**Mean nearest-neighbour distance and elastic constant C12 of crystals that contain zinc**

Each row of the table belongs to one of 8 crystals that contain zinc and shows its mean nearest-neighbour distance and elastic constant C12, as GPAW 26.7.0 calculates them with PBE.

```json
[
  {"crystal": "ZnSiO3", "structure": "R-3", "mean nearest-neighbour distance (Å)": 1.839, "C12 (GPa)": 150},
  {"crystal": "ScZnInC2", "structure": "P-4m2", "mean nearest-neighbour distance (Å)": 2.269, "C12 (GPa)": 81},
  {"crystal": "ZnGeP2", "structure": "I-42d", "mean nearest-neighbour distance (Å)": 2.368, "C12 (GPa)": 52},
  {"crystal": "ZnCd2SeS2", "structure": "P3m1", "mean nearest-neighbour distance (Å)": 2.506, "C12 (GPa)": 39},
  {"crystal": "MgZnSe2", "structure": "P3m1", "mean nearest-neighbour distance (Å)": 2.516, "C12 (GPa)": 38},
  {"crystal": "ZnCd2Te2Se", "structure": "P3m1", "mean nearest-neighbour distance (Å)": 2.666, "C12 (GPa)": 29},
  {"crystal": "Mg3ZnSe4", "structure": "Pm-3m", "mean nearest-neighbour distance (Å)": 2.736, "C12 (GPa)": 38},
  {"crystal": "ZnCd", "structure": "WC type", "mean nearest-neighbour distance (Å)": 2.901, "C12 (GPa)": 52}
]
```

- The lowest elastic constant C12 belongs to ZnCd2Te2Se (29 GPa), the highest elastic constant C12 to ZnSiO3 (150 GPa).
- When we move to crystals whose mean nearest-neighbour distance is larger, the elastic constant C12 mostly becomes lower.
- The tendency does not hold for ZnCd and MgZnSe2. Although ZnCd has a larger mean nearest-neighbour distance (2.901 Å against 2.516 Å), its elastic constant C12 is higher than that of MgZnSe2 (52 GPa against 38 GPa).
- The mean elastic constant C12 is 36 GPa among the 4 crystals that contain selenium, compared with 84 GPa among the others.